## Computed minimum direct gaps for a set of crystals that contain chlorine

For 16 crystals that contain chlorine we collect here the minimum direct gaps, obtained from calculations with HSE06 in VASP. The geometries used here come from an earlier relaxation with r2SCAN. The mean atomic mass is not a result of the calculations. It follows directly from the chemical formula.

| crystal | structure | minimum direct gap (eV) | mean atomic mass (u) |
|---|---|---|---|
| VPb2Se2ClO8 | P2_1 | 2.552 | 56.19 |
| CsCl | CsCl type | 6.545 | 84.18 |
| CsCu2Cl3 | Cmcm | 3.685 | 61.06 |
| CsRbAgSbCl6 | F-43m | 3.273 | 66.07 |
| Rb2LiLuCl6 | R-3m | 6.650 | 56.55 |
| K2NiCl4 | P4/mmm | 3.487 | 39.81 |
| LiScAg2Cl6 | Fm-3m | 3.165 | 48.03 |
| Cs2TeCl6 | Fm-3m | 3.696 | 67.35 |
| MgCdAsCl | P3m1 | 0.358 | 61.77 |
| K2SnCl6 | Fm-3m | 3.781 | 45.51 |
| Cd4Sb6ICl | C2 | 1.820 | 111.88 |
| CsRbAgBiCl6 | F-43m | 3.835 | 74.79 |
| Cd2Ge2N3Cl3 | R3 | 2.296 | 51.85 |
| Li5PS4Cl2 | Amm2 | 4.042 | 22.07 |
| Tl2PtCl6 | Fm-3m | 2.752 | 90.73 |
| Rb2SnCl6 | Fm-3m | 3.909 | 55.82 |

- The mean atomic mass does not follow the minimum direct gap in any recognisable way across this set.
- Averaged over the 3 crystals that contain cadmium, the minimum direct gap is 1.491 eV, compared with 3.952 eV for the remaining ones.
- The minimum direct gap spans a range from 0.358 eV for MgCdAsCl to 6.650 eV for Rb2LiLuCl6.